Calculated surface energy, mean nearest-neighbour distance and density of states near the Fermi level of 16 films that contain niobium are given below. Method: PBEsol. Program: Quantum ESPRESSO 7.5.

| crystal | crystal structure | film | surface energy (J/m²) | mean nearest-neighbour distance (Å) | DOS within 0.2 eV of the Fermi level (states/eV per atom) |
|---|---|---|---|---|---|
| TaNbC2(11-20) | P-6m2 | 7.4 Å | 2.53 | 2.071 | 0.528 |
| NbC(110) | zinc blende | 10.2 Å | 2.20 | 2.037 | 0.477 |
| NbNi3(100) | I4/mmm | 3.6 Å | 2.89 | 2.416 | 1.509 |
| Zr2HfNbN4(11-20) | P-6m2 | 4.6 Å | 2.70 | 2.065 | 0.752 |
| TiNbCN(11-20) | P3m1 | 8.9 Å | 2.63 | 2.072 | 0.481 |
| Nb2CS(11-20) | P6_3/mmc | 4.9 Å | 2.10 | 2.221 | 0.494 |
| NbP(11-20) | WC type | 6.6 Å | 2.60 | 2.462 | 0.638 |
| TiNbO4(100) | I-4m2 | 3.9 Å | 0.61 | 1.867 | 0.368 |
| Hf5NbN6(100) | C2/m | 14.2 Å | 3.03 | 2.181 | 0.476 |
| TaNbN2(010) | Pmm2 | 7.3 Å | 3.34 | 2.131 | 0.535 |
| Nb2CN(11-20) | P3m1 | 9.8 Å | 1.68 | 2.009 | 0.571 |
| NbVS4(010) | Cmmm | 12.4 Å | 0.40 | 2.300 | 0.679 |
| Ti2NbW3C6(010) | C2/m | 13.8 Å | 3.22 | 2.118 | 0.413 |
| NbCu(10-10) | NiAs type | 13.8 Å | 1.29 | 2.398 | 0.702 |
| ScNbSi4(110) | F222 | 6.4 Å | 2.22 | 2.468 | 0.678 |
| NbAl3(100) | I4/mmm | 9.6 Å | 2.20 | 2.687 | 0.466 |

Surface energy: maximum 3.34 J/m² (TaNbN2(010)), minimum 0.40 J/m² (NbVS4(010)). In this table, surface energy does not follow mean nearest-neighbour distance in any clear way. The mean nearest-neighbour distance of NbNi3(100) (2.416 Å) is close to that of NbCu(10-10) (2.398 Å). Their surface energies differ clearly: 2.89 J/m² against 1.29 J/m².